I calculated the net spin moment per atom, density of states near the Fermi level and degree of spin polarisation near the Fermi level of 17 crystals of three elements with LDA, using SIESTA, and collect the results in the table below. The crystal structures were relaxed beforehand with rev-vdW-DF2.

| crystal | structure | net moment per atom (μB) | DOS within 0.2 eV of the Fermi level (states/eV per atom) | degree of spin polarisation (%) |
|---|---|---|---|---|
| VMoTe4 | P-6m2 | 0.112 | 0.396 | 15.58 |
| TaFeSe4 | P-6m2 | 0.256 | 0.695 | 14.62 |
| Fe2Ge2O5 | P-3m1 | 0.778 | 0.646 | 38.09 |
| CrAsSe4 | P2/m | 0.296 | 0.496 | 17.22 |
| CoSnCl6 | R3 | 0.375 | 0.803 | 99.80 |
| MnGa2S4 | R3m | 0.599 | 0.326 | 4.98 |
| MnPSe3 | R-3 | 0.909 | 0.416 | 47.16 |
| TaFeTe4 | P2/m | 0.166 | 0.693 | 25.74 |
| FeSbSe4 | P-6m2 | 0.307 | 0.610 | 26.41 |
| Cr2Ge2O5 | P-3m1 | 0.525 | 0.521 | 65.89 |
| VMoS4 | P-6m2 | 0.075 | 0.451 | 21.10 |
| V2Te3Se | P3m1 | 0.280 | 0.522 | 27.99 |
| Mn2Ge2O5 | P-3m1 | 0.631 | 0.481 | 67.69 |
| ReSnSe4 | P3m1 | 0.119 | 0.575 | 32.79 |
| MnGe2Te4 | R3m | 0.457 | 0.421 | 32.85 |
| CrPtSe4 | P2/m | 0.425 | 0.436 | 32.36 |
| ReSnSe4 | P-3m1 | 0.143 | 0.514 | 37.73 |

At 0.803 states/eV per atom, the density of states near the Fermi level of CoSnCl6 is the highest in the table. The lowest density of states near the Fermi level, 0.326 states/eV per atom, belongs to MnGa2S4. The degree of spin polarisation near the Fermi level and the density of states near the Fermi level show no consistent relation across these crystals. The mean density of states near the Fermi level is 0.661 states/eV per atom among the 4 crystals that contain iron and 0.489 states/eV per atom among those that do not.